12 crystals of space group Pmm2 with their maximum zone-centre phonon frequency without LO shift and minimum direct gap, calculated with PBEsol in VASP. Some of these crystals exist only on paper, and calculations of this kind cannot tell whether they can be made.

```
crystal,"max. phonon at Γ, no LO shift (cm⁻¹)",minimum direct gap (eV)
KLiTa2O6,861.6,2.2
RbLiTa2O6,842.6,2.2
Al2In4As3P3,392.4,0.6
RbScSeO,459.3,0.6
NaLiTa2O6,890.4,2.3
YAgSO,385.5,1.1
CdHgPBr,371.3,1.1
MgZn5Te6,268.9,1.3
Ca2ScNbO6,794.3,2.6
HfTi2GeO8,750.8,2.2
MgGa2GeN4,754.8,1.0
CsLiTa2O6,911.1,3.4
```

Mostly, a crystal with a higher maximum zone-centre phonon frequency without LO shift also has a larger minimum direct gap. For RbScSeO the maximum zone-centre phonon frequency without LO shift is higher than for MgZn5Te6 (459.3 cm⁻¹, 268.9 cm⁻¹), but the minimum direct gap is smaller (0.6 eV, 1.3 eV). Maximum zone-centre phonon frequency without LO shift ranges from 268.9 cm⁻¹ for MgZn5Te6 to 911.1 cm⁻¹ for CsLiTa2O6.